The following table presents the entropy at 298 K and elastic constant C12 of 11 crystals of space group P-4m2, as calculated with PBEsol using Quantum ESPRESSO 7.5.

```
crystal,entropy at 298 K (J/(K·mol of atoms)),C12 (GPa)
TiAlN2,15.7,102.7
NbSiC2,18.1,88.9
MgZnO2,18.8,71.4
Si7Ge,21.0,33.4
GaAlSb2,35.9,21.6
Zn2TeSe,38.7,27.7
Cd2SeS,39.7,35.5
CdHgS2,40.1,39.6
HgCdSe2,46.7,32.7
HgZnTe2,47.1,26.5
HgCdTe2,50.3,25.4
```

Crystals with a higher entropy at 298 K generally have a lower elastic constant C12, although the relation is not strict. One deviation concerns HgCdSe2 and GaAlSb2. The entropy at 298 K is higher for HgCdSe2, at 46.7 J/(K·mol of atoms) against 35.9 J/(K·mol of atoms), but the elastic constant C12 of HgCdSe2, 32.7 GPa, is higher than that of GaAlSb2, 21.6 GPa.

A further exception is found for CdHgS2 and Si7Ge: CdHgS2 has the higher entropy at 298 K of the two (40.1 J/(K·mol of atoms) against 21.0 J/(K·mol of atoms)), yet its elastic constant C12 of 39.6 GPa is higher than that of Si7Ge (33.4 GPa). Of all the entries, TiAlN2 shows the highest elastic constant C12 (102.7 GPa), while GaAlSb2 shows the lowest elastic constant C12 (21.6 GPa).